**Crystals that contain aluminium and their mean nearest-neighbour distance, minimum direct gap and formation energy**

This section reports the mean nearest-neighbour distance, minimum direct gap and formation energy of 11 crystals that contain aluminium. The values were computed at the PBEsol level using VASP. The mean atomic mass is determined by the formula and does not depend on the calculations.

```
crystal      structure  mean nearest-neighbour distance (Å)  minimum direct gap (eV)  mean atomic mass (u)  formation energy (eV/atom)
Mg2Al3InO8        R-3m                                1.952                    3.597                    27                     -2.7674
TiNbAlO6        P4_2nm                                1.923                    1.875                    29                     -2.9848
Sc2AlGaN4         C2/m                                2.122                    1.569                    30                     -1.3809
Al4InN5            R3m                                1.907                    1.317                    29                     -1.1291
InAlN2           P-6m2                                2.053                    1.305                    42                     -0.4115
AlIn2N3           C2/c                                2.140                    1.196                    50                     -0.2397
AlGa2Ag3O6        C2/m                                1.976                    1.128                    49                     -1.5684
AlAgO2          Pna2_1                                1.898                    0.959                    42                     -1.9216
GaAlP2            P2/m                                2.295                    0.638                    40                     -0.2801
AlGa2SbP2        I-4m2                                2.427                    0.469                    58                     -0.3048
AlGa3In2As6         Cm                                2.481                    0.196                    76                     -0.2633
```

The formation energy ranges from -2.9848 eV/atom for TiNbAlO6 to -0.2397 eV/atom for AlIn2N3. Crystals with a higher formation energy tend to have a larger mean nearest-neighbour distance as well. The tendency does not hold for Al4InN5 and Mg2Al3InO8: Al4InN5 has the higher formation energy, -1.1291 eV/atom against -2.7674 eV/atom, but a smaller mean nearest-neighbour distance, 1.907 Å against 1.952 Å. A mean formation energy of -2.3106 eV/atom is found for the 4 crystals that contain oxygen. The rest of the table gives a mean of -0.5728 eV/atom.